## Zinc vacancies in crystals that contain selenium: outward shift of the neighbours and maximum gap near the Fermi level

We calculated the outward shift of the neighbours and maximum gap near the Fermi level of 14 zinc vacancies in crystals that contain selenium. The method was r2SCAN, and the program was VASP 6.6.1.

<table>
<tr><th>crystal</th><th>crystal structure</th><th>defect</th><th>mean outward shift of neighbours (Å)</th><th>max. gap near the Fermi level (eV)</th></tr>
<tr><td>MgZnSe2</td><td>R-3m</td><td>Zn vacancy, cell of 27 atoms</td><td>0.11</td><td>1.26</td></tr>
<tr><td>ZnHgSeS</td><td>R3m</td><td>Zn vacancy, cell of 27 atoms</td><td>0.04</td><td>0.73</td></tr>
<tr><td>Zn4Te2SeS</td><td>P3m1</td><td>Zn vacancy (next to 3 S and 1 Te), cell of 31 atoms</td><td>-0.02</td><td>1.71</td></tr>
<tr><td>Zn2TeSe</td><td>R3m</td><td>Zn vacancy (next to 3 Se and 1 Te), cell of 27 atoms</td><td>-0.05</td><td>1.57</td></tr>
<tr><td>ZnHgSe2</td><td>R3m</td><td>Zn vacancy, cell of 27 atoms</td><td>-0.06</td><td>0.55</td></tr>
<tr><td>Zn2HgSeS2</td><td>P3m1</td><td>Zn vacancy (site 1 of 4), cell of 35 atoms</td><td>-0.07</td><td>0.65</td></tr>
<tr><td>Zn5HgSe6</td><td>Pm</td><td>Zn vacancy (site 1 of 5), cell of 23 atoms</td><td>-0.09</td><td>1.32</td></tr>
<tr><td>MgZn5Se6</td><td>Pmm2</td><td>Zn vacancy (site 2 of 3), cell of 23 atoms</td><td>-0.10</td><td>1.97</td></tr>
<tr><td>Zn6TeSe3S2</td><td>Pm</td><td>Zn vacancy (site 1 of 6), cell of 23 atoms</td><td>-0.10</td><td>1.64</td></tr>
<tr><td>Zn6Te5Se</td><td>P31m</td><td>Zn vacancy (site 3 of 3), cell of 35 atoms</td><td>-0.13</td><td>1.63</td></tr>
<tr><td>Zn2SeS</td><td>R3m</td><td>Zn vacancy (next to 1 S and 3 Se), cell of 27 atoms</td><td>-0.13</td><td>2.12</td></tr>
<tr><td>ZnBeSe2</td><td>R3m</td><td>Zn vacancy, cell of 27 atoms</td><td>-0.14</td><td>2.89</td></tr>
<tr><td>Zn3Te2Se</td><td>P3m1</td><td>Zn vacancy (site 4 of 6), cell of 35 atoms</td><td>-0.18</td><td>0.99</td></tr>
<tr><td>Zn5TeSeS3</td><td>Imm2</td><td>Zn vacancy (site 2 of 5), cell of 29 atoms</td><td>-0.30</td><td>0.70</td></tr>
</table>

The data give no sign of a systematic connection between outward shift of the neighbours and maximum gap near the Fermi level. The outward shift of the neighbours of the Zn vacancy in MgZnSe2 is the largest in this set, at 0.11 Å. At the other end, the Zn vacancy in Zn5TeSeS3 has an outward shift of the neighbours of -0.30 Å.